For this report, 15 point defects in crystals that contain tungsten were studied. Their distance to the site's neighbours and change in volume per atom, as calculated with PBE+D3(BJ) in VASP, are shown in the table.

```
crystal	crystal structure	defect	mean distance to neighbours (Å)	change in volume (%)
WMoTeS3	P3m1	N-doped, +3% biaxial strain in the (0001) plane, cell of 24 atoms	2.0472	-0.47
WS2	P6_3/mmc	25% N, +3% biaxial strain in the (0001) plane	2.0831	-5.70
W4SeS7	Pm	7.14% P	2.4192	-0.91
WMo2Se3S3	Cm	16.7% P	2.4285	-1.86
W4TeS7	P3m1	Ta-doped, cell of 36 atoms	2.4469	0.54
WMoS4	P-6m2	Nb-doped, +3% biaxial strain in the (0001) plane, cell of 24 atoms	2.4471	-0.76
WSeS	P6_3mc	Re-doped, cell of 24 atoms	2.4684	-1.00
W3MoTe2Se6	P3m1	As-doped, cell of 36 atoms	2.5362	-0.42
W2SeS3	P-6m2	25% Cl	2.5860	-0.35
HfW3S8	P-6m2	Sb-doped, cell of 36 atoms	2.6233	2.94
TaWS4	P-6m2	Br-doped, cell of 24 atoms	2.6556	1.42
NbWTeSe3	P3m1	I-doped, cell of 24 atoms	2.8080	1.96
WMoSe4	P-3m1	25% Sb	2.8178	2.58
WSe2	P6_3/mmc	Bi-doped, +2.4% biaxial strain in the (0001) plane, cell of 24 atoms	2.8637	1.54
WMo3Se2S6	P3m1	Bi-doped, cell of 36 atoms	2.8986	2.12
```

Bi-doped WMo3Se2S6 has the largest distance to the site's neighbours in the table (2.8986 Å), while the smallest distance to the site's neighbours belongs to N-doped WMoTeS3 (2.0472 Å). There is a general tendency for the change in volume per atom and the distance to the site's neighbours to rise together, so a larger change in volume per atom usually comes with a larger distance to the site's neighbours. Sb-doped HfW3S8 and Bi-doped WSe2 go against this tendency. Sb-doped HfW3S8 has the larger change in volume per atom of the two (2.94 % against 1.54 %), but its distance to the site's neighbours (2.6233 Å) is smaller than that of Bi-doped WSe2 (2.8637 Å). N-doped WMoTeS3 and WMo2Se3S3 with 16.7% P also go against the tendency. Although N-doped WMoTeS3 has a larger change in volume per atom than WMo2Se3S3 with 16.7% P, at -0.47 % versus -1.86 %, the distance to the site's neighbours of N-doped WMoTeS3 is smaller, with 2.0472 Å against 2.4285 Å for WMo2Se3S3 with 16.7% P. For the crystals that contain sulfur, 11 in total, the mean distance to the site's neighbours is 2.4640 Å. For the rest it is 2.7564 Å.